For 9 films with (101) faces, work function and density of states near the Fermi level were calculated with r2SCAN in GPAW 26.7.0 and are tabulated below. Relaxation of the structures was done earlier with PBE.

| crystal | crystal structure | film | work function (eV) | DOS within 0.2 eV of the Fermi level (states/eV per atom) |
|---|---|---|---|---|
| TiH2(101) | I4/mmm | 7.6 Å | 4.08 | 0.49 |
| BaRu2As2(101) | I4/mmm | 7.9 Å | 4.17 | 0.81 |
| TaSi2(101) | I4/mmm | 9.1 Å | 4.86 | 0.48 |
| Ta2Si(101) | I4/mcm | 5.9 Å | 3.91 | 0.81 |
| Al10Cu3Ru2(101) | – | 10 Å, Ru at the surface | 4.68 | 0.35 |
| SrRh2Ge2(101) | I4/mmm | 11.8 Å | 4.42 | 0.58 |
| Pt2Si(101) | I4/mmm | 9.9 Å | 4.97 | 0.30 |
| Al2Cu(101) | – | 10 Å, Cu at the surface | 4.62 | 0.36 |
| WSi2(101) | I4/mmm | 14.9 Å | 5.13 | 0.35 |

Crystals whose work function is larger tend to have a lower density of states near the Fermi level. Compared with TiH2(101), BaRu2As2(101) has a larger work function (4.17 eV, 4.08 eV) and still a higher density of states near the Fermi level (0.81 states/eV per atom, 0.49 states/eV per atom). The largest work function belongs to WSi2(101) (5.13 eV), the smallest to Ta2Si(101) (3.91 eV).